Calculated distance to the site's neighbours and maximum gap near the Fermi level of point defects in crystals that contain silicon

We calculate the distance to the site's neighbours and maximum gap near the Fermi level of 10 point defects in crystals that contain silicon with r2SCAN+D3(BJ), using the unnamed code, and collect the results in the table below.

```
crystal     crystal structure                             defect  mean distance to neighbours (Å)  max. gap near the Fermi level (eV)
InSiTe3                 P-31m          P-doped, cell of 30 atoms                             2.21                                0.63
SiSe2                    Ibam         Cu-doped, cell of 36 atoms                             2.32                                1.55
HfSiC2                   P3m1          N-doped, cell of 36 atoms                             2.07                                1.26
Si3SnO8                  Immm         Bi-doped, cell of 48 atoms                             2.10                                1.99
SiO2                     C2/c          H-doped, cell of 36 atoms                             1.77                                3.51
ScSiSe3                     –  Ge-doped, sheet, cell of 40 atoms                             2.35                                1.59
In2Si2O7                 C2/m         Ga-doped, cell of 44 atoms                             2.01                                3.73
Si3N4                  P6_3/m          S-doped, cell of 42 atoms                             2.17                                3.60
ZnCdSi2As4                I-4         Hg-doped, cell of 64 atoms                             2.62                                1.29
Si2SnC3                    Cm          P-doped, cell of 24 atoms                             1.86                                1.05
```

The largest value of the maximum gap near the Fermi level belongs to Ga-doped In2Si2O7 (3.73 eV) and the smallest to P-doped InSiTe3 (0.63 eV). We find no clear connection between the maximum gap near the Fermi level and the distance to the site's neighbours here. The 3 crystals that contain oxygen have a mean maximum gap near the Fermi level of 3.08 eV, and the others have one of 1.57 eV.